The band gap and volume per atom shown here for 9 crystals with the zinc-blende structure were not measured but calculated, with optB86b-vdW as implemented in VASP 6.6.1.

| crystal | band gap (eV) | volume per atom (Å³) |
|---|---|---|
| AlN | 3.343 | 10.569 |
| BeS | 3.144 | 14.421 |
| GaN | 1.673 | 11.547 |
| InP | 0.461 | 25.944 |
| ZrTe | 0.000 | 33.896 |
| GaSb | 0.000 | 29.249 |
| InN | 0.000 | 15.818 |
| InAs | 0.000 | 28.987 |
| InSb | 0.000 | 35.566 |

A tendency was apparent for the volume per atom to be smaller in crystals whose band gap was larger. An exception to this tendency was BeS: its band gap was larger than that of GaN (3.144 eV against 1.673 eV), yet its volume per atom was larger (14.421 Å³ against 11.547 Å³). Averaged over the 3 crystals that contain nitrogen, the volume per atom was 12.645 Å³, compared with 28.011 Å³ for the remaining crystals. In the series AlN 10.569 Å³, GaN 11.547 Å³, InN 15.818 Å³, where a single element was replaced by the next one down its group, the volume per atom rose at each step. The largest volume per atom in the table was found for InSb (35.566 Å³), the smallest for AlN (10.569 Å³).